We calculated the band gaps of 13 crystals that contain beryllium with HSEsol, using VASP, and the results are listed below. Before running these calculations, we relaxed all structures with PBEsol. The mean atomic mass does not come out of the calculations but follows from the chemical formula. Calculations of this kind do not tell us whether all of these crystals can actually be made. Some of them exist only on paper.

| crystal | structure | mean atomic mass (u) | band gap (eV) |
|---|---|---|---|
| BeO | wurtzite | 13 | 9.422 |
| BeO | P4_2/mnm | 13 | 8.953 |
| LaScBe2O5 | Cc | 31 | 5.842 |
| ZnBeS2 | P-4m2 | 35 | 3.972 |
| BeS | zinc blende | 21 | 3.944 |
| Be4SeS3 | P-43m | 26 | 3.408 |
| BeSe | zinc blende | 44 | 3.380 |
| Zn3BeSeS3 | P3m1 | 48 | 3.076 |
| BeCdSeS | P3m1 | 58 | 2.868 |
| BeTe | zinc blende | 68 | 2.545 |
| BeHgS2 | P-4m2 | 68 | 2.101 |
| NaBeAs | P6_3/mmc | 36 | 1.995 |
| La2Be3Sb4 | P-6m2 | 88 | 0.000 |

BeO (wurtzite) comes out on top in band gap, at 9.422 eV, while La2Be3Sb4 sits at the bottom with 0.000 eV. On the whole, a larger band gap goes with a lower mean atomic mass in this table. Expect some exceptions. Not every pair follows this. For BeCdSeS the band gap is 2.868 eV and the mean atomic mass is 58 u. For NaBeAs they are 1.995 eV and 36 u. So the larger band gap here comes with the higher mean atomic mass. A further counterexample: LaScBe2O5 has a larger band gap than BeS (5.842 eV and 3.944 eV), yet the mean atomic mass of LaScBe2O5 is higher, at 31 u against 21 u for BeS.